# Table of electronic permittivity and minimum direct gap for crystals that contain chlorine

Below are the electronic permittivity and minimum direct gap of 11 crystals that contain chlorine, all computed with PBEsol using VASP 6.6.1. Relaxation of the structures was done earlier with PBE, not with the method used here.

| crystal | electronic relative permittivity | minimum direct gap (eV) |
|---|---|---|
| Cs2BrCl (R-3m) | 2.5 | 4.311 |
| Rb2BrCl (P4/mmm) | 2.8 | 4.025 |
| PbCl2 (rutile) | 4.1 | 3.122 |
| Cs2ZrCl6 (Fm-3m) | 2.8 | 3.666 |
| Cs2AgSbCl6 (Fm-3m) | 4.5 | 2.275 |
| SrPbCl4 (R-3m) | 3.8 | 4.015 |
| CsKTeCl6 (F-43m) | 3.2 | 2.803 |
| K2NaCl3 (P-3m1) | 2.4 | 4.813 |
| TlCl (rock salt) | 4.2 | 2.414 |
| Rb2ZrCl6 (Fm-3m) | 2.8 | 3.590 |
| Cs2AgAsCl6 (Fm-3m) | 4.9 | 2.250 |

Where the minimum direct gap is larger, the electronic permittivity is usually lower. Not all crystals follow this. SrPbCl4 has a larger minimum direct gap than Rb2ZrCl6 (4.015 eV against 3.590 eV) but a higher electronic permittivity (3.8 against 2.8). Of all entries, K2NaCl3 has the largest minimum direct gap (4.813 eV) and Cs2AgAsCl6 the smallest minimum direct gap (2.250 eV).